Given: the volume per atom and formation energy of 14 crystals that contain aluminium, as calculated with PET-OMAD-S+D3(BJ) in UPET.

| crystal | structure | volume per atom (Å³) | formation energy (eV/atom) |
|---|---|---|---|
| ScAl2N3 | P3m1 | 11.5 | -1.54 |
| YAl5N6 | R32 | 10.7 | -1.42 |
| ScAl2GaN4 | R-3m | 9.1 | -1.34 |
| AlB5N6 | P-62m | 9.2 | -1.16 |
| ScAlGa2N4 | Pm | 11.6 | -1.15 |
| ScAl2GaB2N6 | Cm | 9.3 | -1.14 |
| K2Al2Se3S | P3m1 | 25.7 | -0.87 |
| AlGa2B3N6 | P-6 | 11.8 | -0.72 |
| Zn3Al2N4 | C2/c | 13.5 | -0.56 |
| AlBPN | P-6m2 | 13.8 | -0.44 |
| Al3GaAs2P2 | Pm | 21.0 | -0.40 |
| Al4Sb3As | P-43m | 26.6 | -0.10 |
| Al2InSb2As | I-4m2 | 27.6 | -0.08 |
| AlGaIn2Sb4 | R3m | 30.5 | 0.00 |

Crystals with a higher formation energy mostly have a larger volume per atom. An exception: AlB5N6 has a higher formation energy than ScAl2N3 (-1.16 eV/atom against -1.54 eV/atom), and still its volume per atom of 9.2 Å³ is smaller than that of ScAl2N3, 11.5 Å³. AlGaIn2Sb4 has the highest formation energy in the table, 0.00 eV/atom. ScAl2N3 has the lowest formation energy, -1.54 eV/atom. For the 3 crystals that contain antimony, the mean formation energy is -0.06 eV/atom. For the rest it is -0.98 eV/atom.